I ran r2SCAN calculations in the unnamed plane-wave code for 8 point defects in crystals that contain oxygen, and the table collects the resulting maximum atomic spin moment and density of states near the Fermi level. The atomic positions and cell shapes were taken from a prior PBEsol relaxation.

| crystal | crystal structure | defect | max. spin moment of an atom (μB) | DOS within 0.4 eV of the Fermi level (states/eV per atom) |
|---|---|---|---|---|
| Sr3Fe2CuO6 | P4/mmm | Sr vacancy (site 2 of 2), cell of 47 atoms | 3.06 | 0.19 |
| CoO | R-3m | Li-doped, cell of 28 atoms | 2.54 | 0.41 |
| TaVO4 | Cmmm | 6.25% Cl | 1.58 | 0.25 |
| Sr2HfRuO6 | I4/m | Na-doped, cell of 30 atoms | 1.27 | 0.19 |
| Ba2TiRuO6 | P4/mmm | O vacancy (next to 2 Ru), cell of 29 atoms | 1.19 | 0.23 |
| NbV3O8 | C2/m | Ta-doped, cell of 48 atoms | 1.12 | 0.39 |
| VPbO3 | P4mm | O vacancy (2-fold site), cell of 29 atoms | 0.85 | 0.21 |
| TiAlO3 | R3c | Ti vacancy, cell of 39 atoms | 0.49 | 0.24 |

In this table there is no clear relation between the maximum atomic spin moment and the density of states near the Fermi level.